## Films that contain indium, computed ionisation energy, minimum direct gap and electron affinity

This table covers 11 films that contain indium. The columns give ionisation energy, minimum direct gap and electron affinity, calculated with LDA in GPAW.

```
crystal	crystal structure	film	ionisation energy (eV)	minimum direct gap (eV)	electron affinity (eV)
ScIn3Te2S2(100)	–	8 Å, S at the surface	5.89	1.0	5.028
ScIn3Te4(100)	I-42m	8.3 Å	5.27	0.7	4.668
AlInAsP(11-20)	R3m	10.1 Å	5.38	1.2	4.566
In5Sb3As2(110)	–	11 Å, As at the surface	4.83	0.4	4.394
InP(10-10)	wurtzite	14.3 Å	5.27	0.9	4.375
InAs(110)	zinc blende	8.5 Å	5.08	0.8	4.284
InTlTe2(101)	I4/mcm	5.4 Å	5.10	0.9	4.245
InSb(110)	–	11 Å, Sb at the surface	4.71	0.6	4.193
In3SbP2(110)	–	12 Å, Sb at the surface	4.43	0.4	4.084
AlInSbP(11-20)	R3m	4.2 Å	5.54	1.6	3.905
GaInSbAs(11-20)	P3m1	4.2 Å	5.26	1.4	3.861
```

Sorted by ionisation energy, the crystals show a mostly rising minimum direct gap. A crystal with a higher ionisation energy usually has a larger minimum direct gap. Compare ScIn3Te4(100) and InTlTe2(101). For ScIn3Te4(100), the ionisation energy is 5.27 eV, for InTlTe2(101) it is 5.10 eV. So the ionisation energy of ScIn3Te4(100) is higher. But the minimum direct gap of ScIn3Te4(100), 0.7 eV, is smaller than that of InTlTe2(101), 0.9 eV. InP(10-10) and GaInSbAs(11-20) have nearly the same ionisation energy, 5.27 eV and 5.26 eV. Their minimum direct gap differs clearly: 0.9 eV against 1.4 eV.